The defect formation energy and outward shift of the neighbours of 18 point defects in crystals that contain selenium are listed below. They were computed with MACE, using MACE-MPA-0+D3(BJ).

```
crystal      crystal structure                                                                 defect  defect formation energy (eV)  mean outward shift of neighbours (Å)
Al2SeS                     R3m                                     S-on-Se antisite, cell of 28 atoms                          -0.6                                -0.052
WMoSe4                    Pmmn                                     W-on-Mo antisite, cell of 24 atoms                           0.3                                -0.003
W2Se3S                    P3m1                                     Se-on-S antisite, cell of 24 atoms                           0.4                                -0.068
Sb2Se3                    Pnma                      Se-on-Sb antisite (6-fold site), cell of 40 atoms                           0.5                                 0.059
Bi4Se3                    R-3m                     Se-on-Bi antisite (next to 6 Se), cell of 28 atoms                           0.7                                 0.058
Cd3Hg3Se4S2               P3m1                             Hg vacancy (site 2 of 3), cell of 35 atoms                           1.4                                -0.333
InSbTe2Se                  R3m                             Sb vacancy (site 1 of 2), cell of 29 atoms                           1.4                                -0.012
Sn4Se3S5                  P3m1                              S vacancy (site 1 of 5), cell of 35 atoms                           1.7                                 0.062
SnSeS                     P3m1                              S vacancy (site 2 of 2), cell of 23 atoms                           1.8                                 0.008
BiSbSe3                      –                                    Bi vacancy, sheet, cell of 19 atoms                           2.1                                -0.123
Ti2Sn3Se4S6               P3m1                              S vacancy (site 2 of 6), cell of 44 atoms                           2.2                                 0.379
Cd2TeSe                    R3m                      Cd-on-Te antisite (site 2 of 2), cell of 32 atoms                           2.4                                -0.057
In4Se3S                   P3m1                             Se vacancy (site 1 of 3), cell of 31 atoms                           2.4                                -0.330
WMoSeS3                     Cm                                           Se vacancy, cell of 35 atoms                           2.6                                 0.040
Ga4TeSeS2                 P3m1                                           Se vacancy, cell of 31 atoms                           2.8                                -0.258
WMoSe2S2                 P-6m2  S vacancy, −1.5% biaxial strain in the (0001) plane, cell of 23 atoms                           3.5                                 0.008
Th2SeN2                 I4/mmm                                           Se vacancy, cell of 24 atoms                           3.7                                -0.031
WMo3Se8                   Pmm2                      Se-on-Mo antisite (site 2 of 3), cell of 24 atoms                           4.0                                 0.116
```

The defect formation energy ranges from -0.6 eV for the S-on-Se antisite in Al2SeS to 4.0 eV for the Se-on-Mo antisite in WMo3Se8. The outward shift of the neighbours does not follow the defect formation energy in any clear way in this table.